## Project table of crystals that contain zirconium with minimum direct gaps

We ran G0W0@PBE calculations in VASP 6.6.1 on 8 crystals that contain zirconium and collected their minimum direct gaps in the table below. Before these calculations, all structures had been relaxed with r2SCAN. No calculation is needed for the mean atomic mass: it follows from the chemical formula.

```
crystal,structure,minimum direct gap (eV),mean atomic mass (u)
ZrHf3O8,P1,5.997,62.89
ZrHfGe2O8,P2,5.592,45.25
SrCaZr2O6,Imm2,5.368,40.61
Zr3GeO8,Amm2,4.339,39.52
ZrTiO4,P2_1,4.077,33.85
ZrWO5,Pm,2.296,50.72
ZrTiCo2Bi2,P-4m2,1.390,112.49
ZrTiSn2S8,C2/m,0.799,52.75
```

Plotting the minimum direct gap against the mean atomic mass for this set gives no clear pattern. The 3 crystals that contain titanium have a mean minimum direct gap of 2.089 eV. The others average 4.718 eV.